Below are 7 crystals that contain zinc with their mean nearest-neighbour distance, density and effective electron mass. All values were calculated in GPAW 26.7.0 at the PBEsol level.

```
crystal	structure	mean nearest-neighbour distance (Å)	density (g/cm³)	electron mass (mₑ)
HfZnO3	R-3	2.038	8.4	0.386
MgZnCd2O4	P1	2.024	5.7	0.123
Zn4Te3S	Cc	2.473	5.5	0.115
Zn2SiGeN4	Pc	1.849	5.5	0.257
MgZnCd2Se4	P3m1	2.544	5.0	0.091
ZnSiN2	Pna2_1	1.818	4.9	0.329
MgZn5S6	P3m1	2.329	3.8	0.179
```

The mean nearest-neighbour distance broadly runs against the effective electron mass: a larger effective electron mass usually comes with a smaller mean nearest-neighbour distance. Compare HfZnO3 with Zn2SiGeN4: HfZnO3 has the larger effective electron mass (0.386 mₑ against 0.257 mₑ) but the larger mean nearest-neighbour distance (2.038 Å against 1.849 Å). The 3 crystals that contain magnesium have a mean effective electron mass of 0.131 mₑ, the others one of 0.272 mₑ.